Calculated with Stillinger-Weber in LAMMPS, the mean nearest-neighbour distance and surface energy of 18 films with (11-20) faces are collected in the table below.

| crystal | crystal structure | film | mean nearest-neighbour distance (Å) | surface energy (J/m²) |
|---|---|---|---|---|
| CdTe(11-20) | wurtzite | 7.0 Å | 2.817 | 0.6 |
| Cd2HgTe2Se(11-20) | P3m1 | 9.0 Å | 2.710 | 0.6 |
| ZnTe(11-20) | wurtzite | 6.4 Å | 2.642 | 0.7 |
| HgSe(11-20) | wurtzite | 10.9 Å | 2.634 | 0.5 |
| Hg3TeS2(11-20) | P3m1 | 6.6 Å | 2.581 | 0.5 |
| Cd2SeS(11-20) | R3m | 8.6 Å | 2.549 | 0.8 |
| ZnCdTeSe(11-20) | R3m | 8.8 Å | 2.547 | 0.7 |
| Cd5SeS4(11-20) | R3m | 8.5 Å | 2.534 | 0.9 |
| CdHg2S3(11-20) | P3m1 | 8.3 Å | 2.531 | 0.7 |
| ZnCdSe2(11-20) | R3m | 8.3 Å | 2.494 | 0.8 |
| ZnSe(11-20) | wurtzite | 10.1 Å | 2.455 | 1.0 |
| ZnCdSeS(11-20) | R3m | 12.0 Å | 2.444 | 0.8 |
| Zn3TeSeS(11-20) | P3m1 | 8.2 Å | 2.439 | 0.8 |
| Zn2CdSe2S(11-20) | P3m1 | 10.1 Å | 2.433 | 0.9 |
| Zn3CdHgS5(11-20) | R3m | 7.8 Å | 2.390 | 1.0 |
| Zn3SeS2(11-20) | P3m1 | 7.7 Å | 2.363 | 1.1 |
| ZnS(11-20) | P6_3mc | 9.6 Å | 2.339 | 1.2 |
| GaN(11-20) | wurtzite | 4.8 Å | 1.954 | 2.4 |

By and large, surface energy decreases as mean nearest-neighbour distance increases across these crystals. Compare Cd2SeS(11-20) with CdHg2S3(11-20). The mean nearest-neighbour distance of Cd2SeS(11-20) is larger (2.549 Å against 2.531 Å), yet its surface energy (0.8 J/m²) is higher than that of CdHg2S3(11-20) (0.7 J/m²). At the top of the mean nearest-neighbour distance range sits CdTe(11-20) with 2.817 Å. At the bottom is GaN(11-20) with 1.954 Å.